Crystals that contain hafnium: formation energy, elastic constant C12, Debye temperature and shear modulus

Below are the formation energy, elastic constant C12, Debye temperature and shear modulus of 7 crystals that contain hafnium, all computed with SevenNet-l3i5 using SevenNet.

| crystal | structure | formation energy (eV/atom) | C12 (GPa) | elastic Debye temperature (K) | shear modulus (GPa) |
|---|---|---|---|---|---|
| Hf2TaC3 | P-3m1 | −0.92 | 147.5 | 515 | 168 |
| HfTiCN | P4/mmm | −1.33 | 169.8 | 620 | 165 |
| Hf3Ta3Al6C10 | P-3m1 | −0.51 | 161.1 | 525 | 114 |
| BaSr2HfTi2O9 | P-3m1 | −3.20 | 101.3 | 549 | 94 |
| HfGeO4 | I4_1/amd | −2.60 | 77.9 | 504 | 88 |
| Ba2ScHfO6 | Fm-3m | −3.10 | 84.8 | 434 | 68 |
| HfCrSb2 | P-3m1 | −0.22 | 54.7 | 221 | 31 |

In most cases, a crystal with a higher shear modulus also has a higher elastic constant C12. Hf2TaC3 and HfTiCN are an exception. With 168 GPa against 165 GPa, Hf2TaC3 has the higher shear modulus, yet its elastic constant C12 of 147.5 GPa is lower than the 169.8 GPa of HfTiCN. Mean elastic constant C12: 159.5 GPa for the 3 crystals that contain carbon, 79.7 GPa for the others. Calculations of this kind do not show whether all of these crystals can be made, and some exist only on paper.